# Layer spacing and interlayer binding energy of sheets that contain tellurium

The values in this table were calculated, not taken from elsewhere: layer spacing and interlayer binding energy for 12 sheets that contain tellurium, from PET-OMat-S+D3(BJ) runs in UPET 0.3.1.

| crystal | form | layer spacing (Å) | binding energy of the two layers (J/m²) |
|---|---|---|---|
| MoTeS | parallel, Te over a hollow | 6.347 | 0.62 |
| WTeSe | parallel, Te over W | 6.686 | 0.56 |
| WTeS | parallel, S over Te | 7.043 | 0.41 |
| InTe | parallel, Te over a hollow | 8.673 | 0.31 |
| Al2TeSe | parallel, Se over Te | 8.917 | 0.18 |
| ZnSnTe2 | turned 180°, Te over Te | 8.955 | 0.23 |
| GaTe | parallel, Te over Te | 9.062 | 0.18 |
| InSbTeSe2 | parallel, Te over a deeper Se | 9.482 | 0.39 |
| BiSbTeSe2 | parallel, Se over Te | 9.657 | 0.36 |
| BiAsTeSe2 | parallel, Te over Bi | 9.720 | 0.38 |
| Bi2Te3 | turned 180°, Te over Bi | 10.385 | 0.36 |
| MnBi2Te4 | parallel, Te over a deeper Te | 13.448 | 0.41 |

In this table the interlayer binding energy and the layer spacing showed no clear relation.